We calculate the density, band gap and transverse speed of sound of 14 crystals of space group C2/m with PBEsol, using the unnamed plane-wave code, and collect the results in the table below.

| crystal | density (g/cm³) | band gap (eV) | transverse speed of sound (km/s) |
|---|---|---|---|
| Al3Cu | 4.070 | 0.0 | 3.15 |
| Sc2Ga2InN5 | 6.377 | 1.9 | 4.24 |
| NiCuAg2Sn4 | 8.521 | 0.0 | 2.03 |
| RuOs3P8 | 8.781 | 0.7 | 4.27 |
| Ta2Br | 13.170 | 0.0 | 2.12 |
| YSc4N5 | 4.770 | 0.0 | 5.64 |
| IrGe | 13.868 | 0.0 | 2.56 |
| TaCu5 | 11.040 | 0.0 | 2.21 |
| Zr3TiNb2N6 | 7.457 | 0.0 | 4.67 |
| CaMg2Hg3O6 | 7.550 | 2.1 | 1.85 |
| GeSn2Te4 | 6.457 | 0.0 | 1.49 |
| Pb7Te2S5 | 7.969 | 0.2 | 1.92 |
| Ca2MgHg3O6 | 7.083 | 2.3 | 1.74 |
| Mg6Te5Se | 4.811 | 0.5 | 2.67 |

No consistent trend links the density to the transverse speed of sound among the crystals listed. Although the density of Zr3TiNb2N6 (7.457 g/cm³) is close to that of CaMg2Hg3O6 (7.550 g/cm³), the two differ clearly in transverse speed of sound, with 4.67 km/s and 1.85 km/s.

With 5.64 km/s, YSc4N5 tops the table in transverse speed of sound, and GeSn2Te4 comes last with 1.49 km/s. The 3 crystals that contain nitrogen have a mean transverse speed of sound of 4.85 km/s, and the others one of 2.36 km/s.